## Crystals of two elements, Fermi velocities

For 19 crystals of two elements I calculated the Fermi velocities with WC, using Elk 10.4.9. The results are in the table below. I used structures that had already been relaxed with r2SCAN. The mean atomic mass is not a calculated result. It follows from the formula.

```
crystal,mean Fermi velocity (×10⁵ m/s),mean atomic mass (u)
In2Pt (antifluorite),11.2,141.6
Cd2Ge (antifluorite),9.3,99.1
ZrHf (WC type),3.0,134.9
LaAl (CsCl type),4.3,82.9
TaPt (P4/mmm),6.2,188.0
ZrSi (Cmcm),4.9,59.7
Hg2Pt (P4/mmm),9.0,198.8
ZrSi (rock salt),4.4,59.7
RhSn (NiAs type),7.7,110.8
WSi2 (P6/mmm),7.8,80.0
Al3Ni (Pmmm),7.6,34.9
ZnCu (CsCl type),12.9,64.5
SnSb (rock salt),13.3,120.2
AlNi (CsCl type),7.0,42.8
Pt3Mo (I4/mmm),4.3,170.3
MoB2 (P6/mmm),6.4,39.2
AlIr (CsCl type),4.1,109.6
Zn2Ge (antifluorite),10.3,67.8
YbSi (Cmcm),0.7,100.6
```

Knowing the mean atomic mass of a crystal here tells you little about its Fermi velocity. Of the entries, 3 contain zirconium. Their mean Fermi velocity is 4.1 ×10⁵ m/s, while the other crystals come to 7.6 ×10⁵ m/s.